## Survey of crystals of space group P3m1 that contain phosphorus with respect to elastic constant C33 and basal-plane lattice thermal conductivity at 300 K

Calculations with PET-OMAD-S in UPET were carried out for 11 crystals of space group P3m1 that contain phosphorus. The table gives the resulting elastic constant C33 and basal-plane lattice thermal conductivity at 300 K. The mean atomic mass listed in the table is not a result of the calculations but follows directly from the chemical formula.

| crystal | mean atomic mass (u) | C33 (GPa) | basal-plane lattice thermal conductivity at 300 K (W/(m K)) |
|---|---|---|---|
| InBSbP | 70 | 187 | 28.34 |
| AlGa3P4 | 45 | 165 | 54.15 |
| GaAlP2 | 40 | 165 | 46.67 |
| Al2GaP3 | 36 | 157 | 48.15 |
| Al2Ga4As3P3 | 54 | 152 | 33.70 |
| Ga3AsP2 | 58 | 148 | 34.76 |
| Al6SbAs4P | 51 | 133 | 28.28 |
| AlIn3P4 | 62 | 133 | 33.12 |
| Al6Sb2AsP3 | 48 | 133 | 24.07 |
| Ga6Sb2AsP3 | 69 | 129 | 16.17 |
| In6Sb2AsP3 | 92 | 97 | 7.01 |

Of the crystals in the table, InBSbP has the highest elastic constant C33 at 187 GPa, and In6Sb2AsP3 the lowest at 97 GPa. In general, the basal-plane lattice thermal conductivity at 300 K is higher where the elastic constant C33 is higher, with some exceptions. The tendency does not hold for InBSbP and Al2GaP3: with 187 GPa the elastic constant C33 of InBSbP is higher than the 157 GPa of Al2GaP3, while the basal-plane lattice thermal conductivity at 300 K of InBSbP, 28.34 W/(m K), is lower than that of Al2GaP3, 48.15 W/(m K).